Calculations with PBEsol in GPAW gave the surface energy, mean nearest-neighbour distance and ionisation energy shown here. The set covers 9 films with (11-20) faces.

| crystal | crystal structure | film | surface energy (J/m²) | mean nearest-neighbour distance (Å) | ionisation energy (eV) |
|---|---|---|---|---|---|
| SrZrPI(11-20) | R3m | 8.1 Å | 0.70 | 2.71 | 2.4 |
| InTlS2(11-20) | P6_3/mmc | 9.6 Å | 0.45 | 2.64 | 4.7 |
| GaSb(11-20) | wurtzite | 12.9 Å | 0.49 | 2.63 | 4.6 |
| ZnCd2Te2S(11-20) | P3m1 | 6.5 Å | 0.32 | 2.54 | 5.4 |
| LiAgCl2(11-20) | R3m | 4.0 Å | 0.13 | 2.37 | 6.4 |
| ZnHgS2(11-20) | R3m | 7.9 Å | 0.30 | 2.33 | 5.9 |
| InBAs2(11-20) | R3m | 7.6 Å | 0.21 | 2.19 | 4.8 |
| VGaC2(11-20) | R3m | 9.9 Å | 1.98 | 1.88 | 4.5 |
| VAlC2(11-20) | R3m | 4.9 Å | 2.25 | 1.86 | 4.1 |

A higher surface energy usually goes with a lower ionisation energy in this table. The trend fails for ZnCd2Te2S(11-20) against InBAs2(11-20). Surface energy: 0.32 J/m² and 0.21 J/m². Ionisation energy: 5.4 eV and 4.8 eV. The ionisation energy of ZnCd2Te2S(11-20) is higher despite the higher surface energy. The ionisation energy spans from 2.4 eV for SrZrPI(11-20) to 6.4 eV for LiAgCl2(11-20).